## Crystals that contain oxygen, calculated static permittivity and mean nearest-neighbour distance

For 9 crystals that contain oxygen, the static permittivity and mean nearest-neighbour distance were calculated with PBE using VASP 6.6.1. The results are given below.

\begin{tabular}{lrr}
\hline
crystal & static relative permittivity & mean nearest-neighbour distance (Å) \\
\hline
ZrHfO4 (Pban) & 158.9 & 2.062 \\
Sr2ZrSnO6 (P4/mbm) & 30.5 & 2.193 \\
TiSi3O8 (C2/m) & 27.9 & 1.799 \\
Na2SO4 (Fddd) & 6.0 & 1.745 \\
Ta2O5 (C2/m) & 16.9 & 1.888 \\
MgZnO2 (Pmmn) & 17.7 & 2.132 \\
AlInO3 (R3m) & 10.6 & 1.956 \\
K2TaNbO6 (R3m) & 49.1 & 2.099 \\
BaSr2Ti2SnO9 (P3m1) & 367.4 & 2.146 \\
\hline
\end{tabular}

The static permittivity ranges from 6.0 for Na2SO4 to 367.4 for BaSr2Ti2SnO9. Crystals with a larger mean nearest-neighbour distance tend to have a higher static permittivity. The tendency does not hold for Sr2ZrSnO6 and ZrHfO4. Although Sr2ZrSnO6 has the larger mean nearest-neighbour distance, 2.193 Å compared with 2.062 Å, its static permittivity of 30.5 is lower than the 158.9 of ZrHfO4. AlInO3 and TiSi3O8 form a further exception: AlInO3 has the larger mean nearest-neighbour distance (1.956 Å against 1.799 Å), yet its static permittivity is lower than that of TiSi3O8 (10.6 against 27.9). The mean nearest-neighbour distance of MgZnO2 (2.132 Å) is close to that of BaSr2Ti2SnO9 (2.146 Å), whereas the static permittivity differs markedly, at 17.7 and 367.4.